Crystals that contain lead and their computed mean nearest-neighbour distance and density

The values of mean nearest-neighbour distance and density below were calculated, not measured. They cover 7 crystals that contain lead and were obtained with PET-OMat-S+D3(BJ) in UPET 0.3.1.

```
crystal       structure  mean nearest-neighbour distance (Å)  density (g/cm³)
Rb2SnPbI6        P4/mmm                               3.3579              4.3
Cs4SnPb3Br12      Im-3m                               3.1849              4.5
Mg2PbBr6            R3m                               2.8064              4.7
MgPb3I8            P2/m                               3.1026              5.8
SnPbAs2             R3m                               2.6720              5.8
ZnPbTe2           P-6m2                               2.7911              6.1
PbO              P4/nmm                               2.3410              9.2
```

The highest density belongs to PbO. The lowest belongs to Rb2SnPbI6. On the whole, the density drops as the mean nearest-neighbour distance rises.

One exception involves MgPb3I8 and Mg2PbBr6. Of the two, MgPb3I8 has the larger mean nearest-neighbour distance, 3.1026 Å to 2.8064 Å. Its density, at 5.8 g/cm³, is higher than the 4.7 g/cm³ of Mg2PbBr6. The 3 crystals that contain tin have a mean density of 4.9 g/cm³. The others average 6.4 g/cm³.